Calculations with PBE+U in VASP yield the volume per atom, formation energy and band gap on the k-point mesh of 21 crystals that contain iron, which the table collects. Zero stands for any gap under 0.1 eV.

```json
[
  {"crystal": "MgZn3Fe8O16", "structure": "P-4m2", "volume per atom (Å³)": 11.1, "formation energy (eV/atom)": -1.843, "gap on the k-point mesh (eV)": 2.18},
  {"crystal": "Fe2GeO5", "structure": "Cmc2_1", "volume per atom (Å³)": 11.2, "formation energy (eV/atom)": -1.704, "gap on the k-point mesh (eV)": 2.17},
  {"crystal": "VFeReO6", "structure": "P4_2nm", "volume per atom (Å³)": 11.3, "formation energy (eV/atom)": -2.075, "gap on the k-point mesh (eV)": 0.42},
  {"crystal": "Mn2Cr3FeO8", "structure": "R-3m", "volume per atom (Å³)": 11.4, "formation energy (eV/atom)": -2.206, "gap on the k-point mesh (eV)": 2.22},
  {"crystal": "V2FeCu3O6", "structure": "C2/m", "volume per atom (Å³)": 11.9, "formation energy (eV/atom)": -1.681, "gap on the k-point mesh (eV)": 1.19},
  {"crystal": "CdFeSi2O6", "structure": "C2/c", "volume per atom (Å³)": 12.0, "formation energy (eV/atom)": -2.554, "gap on the k-point mesh (eV)": 1.81},
  {"crystal": "Ca2NbFeO6", "structure": "P2_1/m", "volume per atom (Å³)": 12.1, "formation energy (eV/atom)": -2.940, "gap on the k-point mesh (eV)": 2.09},
  {"crystal": "GdFe4Bi3O12", "structure": "Pm", "volume per atom (Å³)": 12.2, "formation energy (eV/atom)": -1.961, "gap on the k-point mesh (eV)": 2.26},
  {"crystal": "Gd2Fe17B3", "structure": "R-3m", "volume per atom (Å³)": 12.5, "formation energy (eV/atom)": -0.073, "gap on the k-point mesh (eV)": 0.00},
  {"crystal": "FeNiBi2O8", "structure": "Imm2", "volume per atom (Å³)": 12.5, "formation energy (eV/atom)": -1.259, "gap on the k-point mesh (eV)": 0.00},
  {"crystal": "FeCu5O4", "structure": "Aea2", "volume per atom (Å³)": 12.7, "formation energy (eV/atom)": -0.710, "gap on the k-point mesh (eV)": 0.51},
  {"crystal": "Li2CrFeF7", "structure": "Imm2", "volume per atom (Å³)": 12.8, "formation energy (eV/atom)": -2.930, "gap on the k-point mesh (eV)": 2.74},
  {"crystal": "Ti2FeAgF11", "structure": "C2/m", "volume per atom (Å³)": 13.9, "formation energy (eV/atom)": -3.152, "gap on the k-point mesh (eV)": 1.49},
  {"crystal": "Rb2MnFeF6", "structure": "P4/mmm", "volume per atom (Å³)": 15.6, "formation energy (eV/atom)": -2.914, "gap on the k-point mesh (eV)": 3.56},
  {"crystal": "KFe2O3", "structure": "C2/m", "volume per atom (Å³)": 16.7, "formation energy (eV/atom)": -1.571, "gap on the k-point mesh (eV)": 0.00},
  {"crystal": "Cs3Fe2CoF9", "structure": "P6_3/mmc", "volume per atom (Å³)": 16.8, "formation energy (eV/atom)": -2.715, "gap on the k-point mesh (eV)": 2.66},
  {"crystal": "CaAl2Fe2O7", "structure": "R-3c", "volume per atom (Å³)": 16.8, "formation energy (eV/atom)": -2.485, "gap on the k-point mesh (eV)": 3.50},
  {"crystal": "CsTiFeF6", "structure": "Imma", "volume per atom (Å³)": 17.2, "formation energy (eV/atom)": -3.218, "gap on the k-point mesh (eV)": 0.00},
  {"crystal": "Cs2FeP2O7", "structure": "Cc", "volume per atom (Å³)": 20.2, "formation energy (eV/atom)": -2.558, "gap on the k-point mesh (eV)": 3.77},
  {"crystal": "Gd3FeSi3", "structure": "C2/m", "volume per atom (Å³)": 20.4, "formation energy (eV/atom)": -0.686, "gap on the k-point mesh (eV)": 0.00},
  {"crystal": "Gd3AlFe2Ge2", "structure": "Cmcm", "volume per atom (Å³)": 20.6, "formation energy (eV/atom)": -0.407, "gap on the k-point mesh (eV)": 0.00}
]
```

- The volume per atom ranges from 11.1 Å³ for MgZn3Fe8O16 to 20.6 Å³ for Gd3AlFe2Ge2.
- Knowing the volume per atom of a crystal here says little about its band gap on the k-point mesh.
- Averaged over the 3 crystals that contain caesium, the volume per atom is 18.1 Å³. Over the remaining crystals it is 13.8 Å³.
- KFe2O3 and CaAl2Fe2O7 have nearly the same volume per atom, 16.7 Å³ and 16.8 Å³, but clearly different band gap on the k-point mesh: 0.00 eV against 3.50 eV.